Computed density of states near the Fermi level, maximum atomic spin moment and degree of spin polarisation near the Fermi level of crystals of space group P4/mmm

This table covers 8 crystals of space group P4/mmm. The columns give density of states near the Fermi level, maximum atomic spin moment and degree of spin polarisation near the Fermi level, calculated with r2SCAN+rVV10 using VASP 6.6.1. These calculations start from structures already relaxed with PBE.

```
crystal    DOS within 0.2 eV of the Fermi level (states/eV per atom)  max. spin moment of an atom (μB)  degree of spin polarisation (%)
Ru6SiGe                                                         1.12                             1.030                             14.4
LuTiAl2O6                                                       0.25                             1.060                            100.0
BaSrRu2O6                                                       0.25                             1.474                             60.8
AlNi6Ru                                                         0.69                             1.772                             44.3
MnAl                                                            0.51                             2.724                             47.8
FeNi                                                            0.60                             2.923                             56.7
FePd                                                            0.62                             3.237                             59.8
FePt                                                            0.61                             3.249                             54.8
```

The largest maximum atomic spin moment belongs to FePt. The smallest belongs to Ru6SiGe. Between the maximum atomic spin moment and the degree of spin polarisation near the Fermi level, this table shows no clear connection. In the series FeNi 2.923 μB, FePd 3.237 μB, FePt 3.249 μB, one element moves down a group. The maximum atomic spin moment rises at each step. The mean maximum atomic spin moment is 3.136 μB among the 3 crystals that contain iron. It is 1.612 μB among the others.